Ionisation energy, electron affinity and minimum direct gap for films with (110) faces

The table holds calculated ionisation energy, electron affinity and minimum direct gap. It covers 6 films with (110) faces. The method is PBE, and the program is ABINIT 10.8.3. Geometries were taken from a PBEsol relaxation done beforehand.

```
crystal        crystal structure    film  ionisation energy (eV)  electron affinity (eV)  minimum direct gap (eV)
TiC(110)             zinc blende  14.9 Å                   3.516                    3.36                    0.323
Pb5TeSe4(110)               C2/m   8.2 Å                   4.640                    3.66                    0.982
AlP(110)             zinc blende   9.7 Å                   5.723                    4.73                    1.294
AlN(110)             zinc blende   4.6 Å                   5.152                    3.53                    2.127
SiS2(110)                  I-42d   9.5 Å                   6.705                    4.29                    2.435
RbH(110)               rock salt  12.6 Å                   3.167                    0.87                    2.627
```

The ionisation energy ranges from 3.167 eV for RbH(110) to 6.705 eV for SiS2(110). Crystals with a larger electron affinity mostly have a higher ionisation energy as well. Compare Pb5TeSe4(110) with AlN(110). The electron affinity of Pb5TeSe4(110), 3.66 eV, is larger than the 3.53 eV of AlN(110). The ionisation energy of Pb5TeSe4(110), 4.640 eV, is lower than the 5.152 eV of AlN(110). This goes against the tendency.